**Calculated density of states near the Fermi level and defect formation energy for point defects in crystals that contain molybdenum**

We have now calculated the density of states near the Fermi level and defect formation energy for 17 point defects in crystals that contain molybdenum, using PBEsol in VASP 6.6.1, and the results are collected in the table.

| crystal | crystal structure | defect | DOS within 0.4 eV of the Fermi level (states/eV per atom) | defect formation energy (eV) |
|---|---|---|---|---|
| MoO3 | ReO3 type | O vacancy, cell of 31 atoms | 0.15 | 1.82 |
| W4MoSi10 | Immm | W vacancy (site 1 of 2), cell of 29 atoms | 0.17 | 3.50 |
| WMo4C5 | Amm2 | W-on-Mo antisite (site 1 of 2), cell of 30 atoms | 0.20 | -0.02 |
| WMoAsP3 | Cm | As-on-Mo antisite, cell of 36 atoms | 0.21 | 3.67 |
| Nb7MoN8 | Pmm2 | Nb vacancy (site 5 of 5), cell of 31 atoms | 0.29 | 2.43 |
| WMoSi4 | Cmmm | Si vacancy (next to 3 Mo, 5 Si and 2 W), cell of 35 atoms | 0.30 | 3.09 |
| WMoB4 | P-3m1 | B vacancy (site 3 of 4), cell of 47 atoms | 0.31 | 2.81 |
| TaMoN2 | P3m1 | Mo-on-Ta antisite (site 2 of 2), cell of 32 atoms | 0.32 | 0.79 |
| ReMoTe2S2 | Imm2 | Te interstitial, cell of 25 atoms | 0.33 | 3.59 |
| WMoN2 | P6_3/mmc | W vacancy, cell of 31 atoms | 0.34 | 0.63 |
| HfMoAs2 | Imm2 | As vacancy (next to 4 Hf and 2 Mo), cell of 35 atoms | 0.36 | 3.59 |
| Ti2Al12WMo | I4/mmm | Ti vacancy, cell of 31 atoms | 0.40 | 2.86 |
| HfMoCN | P3m1 | Hf-on-Mo antisite, cell of 36 atoms | 0.41 | -0.24 |
| IrMoO5 | Amm2 | Mo vacancy, +1.2% biaxial strain in the (001) plane, cell of 27 atoms | 0.48 | 8.94 |
| W2Mo3N5 | P-6m2 | W-on-Mo antisite (site 1 of 2), cell of 40 atoms | 0.54 | 0.39 |
| Ti3Al8Mo | Imm2 | O interstitial, cell of 25 atoms | 0.58 | -2.60 |
| Pt6WMo2 | C2/m | Pt vacancy (next to 5 Mo and 7 Pt), cell of 26 atoms | 0.59 | 2.56 |

We see no clear relation between the defect formation energy and the density of states near the Fermi level in this table. None of the other crystals reaches the density of states near the Fermi level of the Pt vacancy in Pt6WMo2, which is 0.59 states/eV per atom, and none goes below that of the O vacancy in MoO3, which is 0.15 states/eV per atom.

All defects here are neutral. Their energies refer to atoms exchanged with the pure elements.